### Density of states near the Fermi level, formation energy, volume per atom and density of crystals that contain nitrogen

For 7 crystals that contain nitrogen, the density of states near the Fermi level, formation energy, volume per atom and density were calculated with PBEsol in VASP and are given in the table.

```
crystal    structure  DOS within 0.2 eV of the Fermi level (states/eV per atom)  formation energy (eV/atom)  volume per atom (Å³)  density (g/cm³)
Si2GeSnN4        I-4                                                      0.128                       −0.35                12.553              5.0
ZrNbSi2N4       Cmmm                                                      0.392                       −0.58                10.652              5.8
Fe3N2         I4/mmm                                                      0.838                       −0.06                 8.774              7.4
NbMoN2          Pmma                                                      0.437                       −0.95                10.187              8.8
Zr2HfNbN4      I-4m2                                                      0.381                       −1.78                11.344              9.3
Zr2Hf2C3N        R3m                                                      0.161                       −1.27                12.279             10.0
ZrHf4CN4         R3m                                                      0.290                       −1.81                11.607             12.5
```

The highest density of states near the Fermi level in the table belongs to Fe3N2 (0.838 states/eV per atom), the lowest to Si2GeSnN4 (0.128 states/eV per atom). The order by density of states near the Fermi level is the order by volume per atom reversed, without exception.